The table lists the effective electron mass and mean nearest-neighbour distance of 9 crystals of space group Cm, as calculated with r2SCAN+rVV10 in VASP. The mean atomic mass is not a calculated result but follows from the formula.

```
crystal     mean atomic mass (u)  electron mass (mₑ)  mean nearest-neighbour distance (Å)
Nb2O5                       38.0                 2.8                                1.915
Ta2O5                       63.1                 2.4                                1.938
AlB2N3                      15.1                 1.0                                1.515
BaSn3O4                     69.7                 0.7                                2.154
Mo4Te4Se3S                  96.9                 0.6                                2.565
W4Te7Se                    142.3                 0.6                                2.679
Y3Sc2In3N8                  50.8                 0.4                                2.317
Sb4Te3S3                    96.6                 0.3                                2.747
Sn8TeS7                     81.4                 0.3                                2.650
```

Averaged over the 3 crystals that contain oxygen, the effective electron mass is 2.0 mₑ. Over the other crystals it is 0.5 mₑ. Where the effective electron mass is larger, the mean nearest-neighbour distance is usually smaller. This does not hold for W4Te7Se and Y3Sc2In3N8. The effective electron mass of W4Te7Se is larger, 0.6 mₑ against 0.4 mₑ, while its mean nearest-neighbour distance is larger, 2.679 Å against 2.317 Å.